For this exercise we calculated the formation energy and effective electron mass of 8 crystals of space group C2 with r2SCAN+D3(BJ)-ATM, using the unnamed plane-wave code, and collected the results in the table.

| crystal | formation energy (eV/atom) | electron mass (mₑ) |
|---|---|---|
| Si4GeSnO12 | -2.5580 | 0.75 |
| P4S3O3 | -0.8256 | 0.67 |
| Bi4Se3O3 | -0.7212 | 0.32 |
| ScAlIn2N4 | -0.7857 | 0.23 |
| Ga4Cu2P2SeS3 | -0.6355 | 0.17 |
| Ga2Cu2SeS3 | -0.7137 | 0.15 |
| In2Ag2SeS3 | -0.5939 | 0.12 |
| In2Cu2SeS3 | -0.6526 | 0.07 |

Crystals with a higher formation energy mostly have a smaller effective electron mass, although this is a tendency rather than a strict rule. Bi4Se3O3 and ScAlIn2N4 go against this. The formation energy is higher for Bi4Se3O3 (-0.7212 eV/atom) than for ScAlIn2N4 (-0.7857 eV/atom), whereas the effective electron mass of Bi4Se3O3, 0.32 mₑ, is larger than that of ScAlIn2N4, 0.23 mₑ. Averaged over the 5 crystals that contain selenium, the formation energy is -0.6634 eV/atom. For the remaining crystals the average is -1.3898 eV/atom.